### Table of work function and density of states near the Fermi level for films with (110) faces

The table lists work function and density of states near the Fermi level for 6 films with (110) faces. All values were calculated with PBEsol in GPAW with local orbitals. Before these calculations, all structures were relaxed with r2SCAN.

| crystal | crystal structure | film | work function (eV) | DOS within 0.2 eV of the Fermi level (states/eV per atom) |
|---|---|---|---|---|
| TiAu4(110) | I4/m | 4.6 Å | 4.543 | 0.9 |
| ScS(110) | rock salt | 7.3 Å | 3.202 | 0.6 |
| MnPt(110) | P4/mmm | 10.1 Å | 4.748 | 0.6 |
| LiMgPdSn(110) | F-43m | 4.5 Å | 3.870 | 0.4 |
| GaSnTe2(110) | P4/mmm | 9.1 Å | 4.738 | 0.4 |
| TaO2(110) | I4_1/amd | 5.7 Å | 3.988 | 0.4 |

The work function ranges from 3.202 eV for ScS(110) to 4.748 eV for MnPt(110). Sorting the table by the density of states near the Fermi level does not bring the work functions into any clear order.